**Surface energy and density of states near the Fermi level of films with (100) faces that contain gold**

Below are 10 films with (100) faces that contain gold. For each one the table gives the surface energy and density of states near the Fermi level, as calculated with r2SCAN in VASP.

```
crystal         crystal structure    film  surface energy (J/m²)  DOS within 0.2 eV of the Fermi level (states/eV per atom)
Nb8Au(100)                 I4/mmm   9.7 Å                   2.91                                                      1.202
TlAuSe2(100)                I-4m2   3.7 Å                   0.22                                                      1.037
AgAu2Pt3(100)                  C2   9.3 Å                   1.20                                                      0.741
TiAu4(100)                   I4/m  12.9 Å                   1.63                                                      0.512
SrAuSi3(100)                 I4mm   4.4 Å                   0.78                                                      0.477
GaAu(100)                    Pnma   6.1 Å                   0.87                                                      0.338
LaCuAuGe2(100)              I-4m2   4.3 Å                   1.17                                                      0.334
Ag8Au(100)                 I4/mmm   8.6 Å                   1.07                                                      0.305
Ag5Au4(100)                I4/mmm   8.6 Å                   1.11                                                      0.282
AgAu3(100)                 I4/mmm   6.1 Å                   1.06                                                      0.241
```

The table spans surface energy values from 0.22 J/m² for TlAuSe2(100) up to 2.91 J/m² for Nb8Au(100). For these crystals, surface energy and density of states near the Fermi level do not follow each other in any clear way.